For 14 films that contain oxygen, the minimum direct gap, ionisation energy and mean nearest-neighbour distance were calculated with LDA using VASP. The results are tabulated below.

```json
[
  {"crystal": "CdO(110)", "crystal structure": "zinc blende", "film": "14.2 Å", "minimum direct gap (eV)": 0.27, "ionisation energy (eV)": 6.06, "mean nearest-neighbour distance (Å)": 2.14},
  {"crystal": "Ag2O(111)", "crystal structure": "Pn-3m", "film": "8.0 Å", "minimum direct gap (eV)": 0.65, "ionisation energy (eV)": 5.39, "mean nearest-neighbour distance (Å)": 2.02},
  {"crystal": "HfSnO4(100)", "crystal structure": "Cmmm", "film": "13.4 Å", "minimum direct gap (eV)": 1.64, "ionisation energy (eV)": 7.77, "mean nearest-neighbour distance (Å)": 2.01},
  {"crystal": "Ta2O5(010)", "crystal structure": "Cmmm", "film": "13.0 Å", "minimum direct gap (eV)": 1.91, "ionisation energy (eV)": 5.91, "mean nearest-neighbour distance (Å)": 1.92},
  {"crystal": "MgZn2O3(11-20)", "crystal structure": "P3m1", "film": "6.4 Å", "minimum direct gap (eV)": 1.84, "ionisation energy (eV)": 5.96, "mean nearest-neighbour distance (Å)": 1.88},
  {"crystal": "MgZn3O4(11-20)", "crystal structure": "P3m1", "film": "4.8 Å", "minimum direct gap (eV)": 1.87, "ionisation energy (eV)": 6.06, "mean nearest-neighbour distance (Å)": 1.88},
  {"crystal": "MgZnO2(11-20)", "crystal structure": "R3m", "film": "4.8 Å", "minimum direct gap (eV)": 2.01, "ionisation energy (eV)": 5.77, "mean nearest-neighbour distance (Å)": 1.87},
  {"crystal": "InCuO2(11-20)", "crystal structure": "P6_3/mmc", "film": "4.9 Å", "minimum direct gap (eV)": 0.36, "ionisation energy (eV)": 4.91, "mean nearest-neighbour distance (Å)": 1.86},
  {"crystal": "ScInCu2O4(11-20)", "crystal structure": "P-3m1", "film": "4.8 Å", "minimum direct gap (eV)": 0.60, "ionisation energy (eV)": 4.62, "mean nearest-neighbour distance (Å)": 1.85},
  {"crystal": "AlGaO3(100)", "crystal structure": "C2/m", "film": "5.8 Å", "minimum direct gap (eV)": 3.20, "ionisation energy (eV)": 7.08, "mean nearest-neighbour distance (Å)": 1.83},
  {"crystal": "Al2O3(0001)", "crystal structure": "–", "film": "9 Å, Al at the surface", "minimum direct gap (eV)": 4.79, "ionisation energy (eV)": 6.73, "mean nearest-neighbour distance (Å)": 1.78},
  {"crystal": "SiO2(110)", "crystal structure": "rutile", "film": "11.8 Å", "minimum direct gap (eV)": 3.92, "ionisation energy (eV)": 8.25, "mean nearest-neighbour distance (Å)": 1.72},
  {"crystal": "HfSiO4(110)", "crystal structure": "I4_1/amd", "film": "9.2 Å", "minimum direct gap (eV)": 4.47, "ionisation energy (eV)": 8.20, "mean nearest-neighbour distance (Å)": 1.71},
  {"crystal": "Si2N2O(010)", "crystal structure": "Cmc2_1", "film": "11.0 Å", "minimum direct gap (eV)": 3.22, "ionisation energy (eV)": 6.81, "mean nearest-neighbour distance (Å)": 1.65}
]
```

- Crystals with a larger minimum direct gap mostly had a smaller mean nearest-neighbour distance.
- An exception appeared between Ta2O5(010) and ScInCu2O4(11-20). The minimum direct gap was 1.91 eV for Ta2O5(010) and 0.60 eV for ScInCu2O4(11-20), but the mean nearest-neighbour distance was 1.92 Å and 1.85 Å, so the mean nearest-neighbour distance of Ta2O5(010) was larger.
- The mean nearest-neighbour distance was largest for CdO(110), with 2.14 Å, and smallest for Si2N2O(010), with 1.65 Å.